# Mean nearest-neighbour distance, formation energy and density for crystals of three elements, as calculated

For 9 crystals of three elements, the table gives the mean nearest-neighbour distance, formation energy and density. These are calculated values, obtained with PBE in ABINIT 10.8.3. The mean atomic mass is not a result of the calculations. It follows directly from the formula of each crystal.

| crystal | structure | mean atomic mass (u) | mean nearest-neighbour distance (Å) | formation energy (eV/atom) | density (g/cm³) |
|---|---|---|---|---|---|
| NiIrRu2 | P-6m2 | 113.26 | 2.60 | 0.07 | 14.04 |
| InAlSb2 | P3m1 | 96.33 | 2.74 | −0.12 | 4.82 |
| Sc2CdSe4 | P-42m | 74.03 | 2.60 | −1.20 | 4.03 |
| NaAgO | half-Heusler | 48.95 | 2.47 | −0.49 | 5.27 |
| MgAgN | half-Heusler | 48.73 | 2.39 | 0.25 | 5.76 |
| MgSnN2 | P3m1 | 42.76 | 2.07 | −0.23 | 4.90 |
| Na3PS4 | P-42_1c | 28.52 | 2.38 | −0.89 | 2.14 |
| ZnHF | half-Heusler | 28.46 | 2.15 | −0.76 | 4.65 |
| AlB2P3 | P3m1 | 23.59 | 2.04 | −0.24 | 2.68 |

In most of the table, the formation energy grows with the density, so that a higher density tends to come with a higher formation energy. NaAgO and InAlSb2 go against the tendency. Although the density of NaAgO is higher (5.27 g/cm³ versus 4.82 g/cm³), its formation energy is lower than that of InAlSb2 (−0.49 eV/atom versus −0.12 eV/atom).

ZnHF and AlB2P3 also go against the tendency. Although ZnHF has the higher density (4.65 g/cm³ compared with 2.68 g/cm³), its formation energy (−0.76 eV/atom) is lower than that of AlB2P3 (−0.24 eV/atom). Of all the crystals in the table, MgAgN has the highest formation energy, 0.25 eV/atom, and Sc2CdSe4 the lowest, −1.20 eV/atom. Densities from PBE are usually slightly too low, because the volumes come out slightly larger than measured.